# Table of lattice parameter a and density for crystals with the rock-salt structure

For 9 crystals with the rock-salt structure, the lattice parameter a and density were calculated with BLYP+D3, using VASP 6.6.1, and are summarised in the table.

```
crystal  a (Å)  density (g/cm³)
LiF      3.939             2.82
BaS      6.463             4.17
YSb      6.250             5.73
InTe     6.396             6.15
TiTe     5.726             6.21
LaTe     6.530             6.36
NiO      4.222             6.59
PbSe     6.413             7.21
CdO      4.823             7.60
```

Within this set, the density cannot be inferred from the lattice parameter a, as no clear relation between them is seen.